**Calculated ionisation energy and band gap for films with (010) faces**

All values in the following table come from HSE06@PBE calculations in GPAW 26.7.0 and give the ionisation energy and band gap of 9 films with (010) faces. The geometries were taken from an earlier relaxation with PBEsol.

```
crystal         crystal structure    film  ionisation energy (eV)  band gap (eV)
YNbO4(010)                   C2/c  16.4 Å                   8.316          5.313
GaInAsP(010)                   Cm   4.1 Å                   5.673          2.288
Al2GaInP4(010)                 Cm   9.8 Å                   5.937          1.710
Bi2Se3(010)                  Pnma   8.2 Å                   5.864          1.812
SnS(010)                     Pnma   6.0 Å                   5.211          1.132
YTlBr4(010)                  Cmmm   5.2 Å                   7.053          4.391
GaInN2(010)                    Cm   8.4 Å                   6.200          1.732
TaAlO4(010)                  Pbcn  11.3 Å                   8.333          5.345
ZrHfO4(010)                P2_1/m   3.6 Å                   7.252          5.542
```

On the whole, the ionisation energy follows the band gap: where the band gap is larger, the ionisation energy tends to be higher too. One exception to this is GaInAsP(010), which has a larger band gap than Al2GaInP4(010) (2.288 eV against 1.710 eV), yet its ionisation energy of 5.673 eV is lower than the 5.937 eV of Al2GaInP4(010). If we separate out the 3 crystals that contain oxygen, their mean ionisation energy is 7.967 eV, against 5.990 eV for the remainder of the table. The ionisation energy ranges from 5.211 eV for SnS(010) up to 8.333 eV for TaAlO4(010).